**Calculated mean nearest-neighbour distance and surface energy for films that contain silicon**

The following table gives calculated values of mean nearest-neighbour distance and surface energy for 11 films that contain silicon. All calculations used PET-OMat-S and were run in UPET 0.3.1.

\begin{tabular}{lrrrr}
\hline
crystal & crystal structure & film & mean nearest-neighbour distance (Å) & surface energy (J/m²) \\
\hline
CoNiSiGe(001) & P2\_1/m & 17.5 Å & 2.31 & 1.5 \\
TiPdSi2(100) & P2\_1/m & 9.7 Å & 2.45 & 1.2 \\
ZrSiGe(010) & Fdd2 & 4.6 Å & 2.57 & 1.3 \\
NbWSi2C4(11-20) & P3m1 & 6.3 Å & 1.90 & 1.8 \\
Ti2Si3Ge(100) & C2 & 4.2 Å & 2.54 & 1.4 \\
TiSiC2(10-10) & P6\_3mc & 11.1 Å & 1.89 & 1.5 \\
HfTiSi4(110) & F222 & 8.5 Å & 2.54 & 1.9 \\
CeRu2Si2(100) & I4/mmm & 8.3 Å & 2.51 & 2.0 \\
LaSi2(100) & I4\_1/amd & 4.3 Å & 2.57 & 0.9 \\
Si3GeC2(100) & C2 & 10.2 Å & 1.97 & 0.9 \\
MnSi(001) & P2\_13 & 4.5 Å & 2.35 & 2.0 \\
\hline
\end{tabular}

Plotting the mean nearest-neighbour distance against the surface energy for these entries gives no recognizable trend.